The table lists 16 point defects in crystals that contain antimony. For each, it gives the change in volume per atom and distance to the site's neighbours. All values were calculated with PBEsol in VASP 6.6.1.

\begin{tabular}{lrrrr}
\hline
crystal & crystal structure & defect & change in volume (\%) & mean distance to neighbours (Å) \\
\hline
Ga2InSb3 & P3m1 & 16.7\% Si & -4.58 & 2.55 \\
In3SbP2 & P3m1 & Ge-doped, cell of 24 atoms & -2.01 & 2.60 \\
In4SbAs3 & P-43m & 25\% Cd & -1.52 & 2.66 \\
Ga3SbP2 & P3m1 & 16.7\% Zn & -1.24 & 2.37 \\
Lu4Sb3P & Pm-3m & Hf-doped, cell of 32 atoms & -1.11 & 2.88 \\
Al2GaBSb4 & P3m1 & Zn-doped, cell of 32 atoms & -0.89 & 2.56 \\
Sn2Sb2Te5 & Cm & Bi-doped, cell of 36 atoms & -0.66 & 3.12 \\
AuSb2 & Pa-3 & 6.25\% Sn & -0.29 & 2.80 \\
GaInSb2 & P3m1 & 5.56\% Se & -0.21 & 2.70 \\
Al4B2Sb3As3 & P3m1 & Te-doped, cell of 36 atoms & 0.16 & 2.66 \\
Mg3Sb2 & P-3m1 & In-doped, cell of 30 atoms & 0.78 & 3.03 \\
AlIn2SbAs2 & P3m1 & Cd-doped, cell of 24 atoms & 0.98 & 2.72 \\
Al2GaSb3 & P3m1 & 25\% Hg & 1.70 & 2.78 \\
Rb3Sb & P6\_3/mmc & Sn-doped, cell of 24 atoms & 1.91 & 3.96 \\
Al2Ga3InSb6 & P3m1 & Pb-doped, cell of 36 atoms & 1.99 & 2.92 \\
InSb & I-4m2 & 25\% Sn, +1\% biaxial strain in the (001) plane & 2.48 & 2.89 \\
\hline
\end{tabular}

There is a trend here. Where the change in volume per atom is larger, the distance to the site's neighbours is mostly larger as well. An exception is Al2GaSb3 with 25% Hg compared with Bi-doped Sn2Sb2Te5. Its change in volume per atom is larger: 1.70 % versus -0.66 %. Its distance to the site's neighbours is smaller: 2.78 Å versus 3.12 Å. The same kind of exception appears with Te-doped Al4B2Sb3As3 and Hf-doped Lu4Sb3P. Te-doped Al4B2Sb3As3 has the larger change in volume per atom of the two. It has 0.16 %, and Hf-doped Lu4Sb3P has -1.11 %. The distance to the site's neighbours of Te-doped Al4B2Sb3As3 is nonetheless smaller. Te-doped Al4B2Sb3As3 has 2.66 Å, and Hf-doped Lu4Sb3P has 2.88 Å.